For 19 crystals that contain chlorine, the formation energy and Fermi velocity were computed with PBEsol. The program used was Quantum ESPRESSO. The table summarises the results. We should point out that the mean atomic mass is simply obtained from the formula and was not calculated.

```
crystal          formation energy (eV/atom)  mean Fermi velocity (×10⁵ m/s)  mean atomic mass (u)
Au2BrCl (Amm2)                        0.073                             3.6                   127
Cd2BiCl (R3m)                        -0.193                             4.0                   117
Hg2PCl (R3m)                         -0.139                             3.8                   117
Cd2SbCl (R3m)                        -0.269                             3.7                    96
Cd2AsCl (P-6m2)                      -0.245                             4.2                    84
La2CCl (R-3m)                        -1.079                             5.0                    81
NiAgSbCl (R3m)                       -0.087                             3.4                    81
NiAgAsCl (R3m)                       -0.125                             2.9                    69
FeAgAsCl (R3m)                       -0.059                             2.1                    69
Fe2AsCl (R3m)                         0.061                             1.3                    56
YZrHCl (R3m)                         -0.788                             1.5                    54
Ni2PCl (P3m1)                        -0.175                             1.4                    46
Cu2NCl (C2)                           0.159                             2.3                    44
Mn2PCl (R-3m)                        -0.280                             2.7                    44
Ni2NCl (P-4m2)                        0.037                             1.5                    42
VCl2 (fluorite)                      -0.776                             2.1                    41
KTiPCl (R3m)                         -1.016                             1.0                    38
Ti2NCl (P-3m1)                       -1.431                             2.0                    36
NaTiNCl (R3m)                        -1.266                             1.5                    30
```

Among these crystals, the Fermi velocity is highest for La2CCl and lowest for KTiPCl, with values of 5.0 ×10⁵ m/s and 1.0 ×10⁵ m/s respectively. In most cases, a crystal whose Fermi velocity is higher also has a mean atomic mass that is higher. The trend does not hold for VCl2 and Fe2AsCl. Although the Fermi velocity of VCl2 is higher (2.1 ×10⁵ m/s compared with 1.3 ×10⁵ m/s), its mean atomic mass of 41 u is lower than the 56 u of Fe2AsCl. The 3 crystals that contain cadmium have a mean Fermi velocity of 4.0 ×10⁵ m/s, while the others have a mean of 2.4 ×10⁵ m/s.